## Calculated Debye temperature and estimated Vickers hardness for crystals of space group P3m1

Using MACE 0.3.16 with MACE-MPA-0, we computed the Debye temperature and estimated Vickers hardness of 11 crystals of space group P3m1. The table gives the values.

| crystal | elastic Debye temperature (K) | estimated Vickers hardness (GPa) |
|---|---|---|
| AlIn2SbAs2 | 224.78 | 3.2 |
| AlGa2InSb4 | 225.07 | 3.5 |
| AlGa2SbAs2 | 268.90 | 4.1 |
| Al2Ga4As5N | 292.01 | 4.1 |
| AlGa5SbAs5 | 281.49 | 4.5 |
| AlIn2P3 | 332.76 | 5.0 |
| Si2Ge2SnC | 335.52 | 5.2 |
| Si11Ge | 543.59 | 7.9 |
| AlGa2PN2 | 489.38 | 8.5 |
| Al2Ga3InN6 | 596.84 | 13.7 |
| Si5SnC6 | 842.01 | 20.0 |

The highest Debye temperature in the table was found for Si5SnC6, at 842.01 K. The lowest Debye temperature was that of AlIn2SbAs2, at 224.78 K. As a tendency, a higher Debye temperature went with a higher estimated Vickers hardness in this table. Comparing Al2Ga4As5N with AlGa5SbAs5 gave an exception. Al2Ga4As5N had a higher Debye temperature, 292.01 K against 281.49 K, and still an estimated Vickers hardness that was lower, 4.1 GPa against 4.5 GPa. For the 4 crystals that contain antimony, the mean Debye temperature came to 250.06 K, compared with 490.30 K for the others.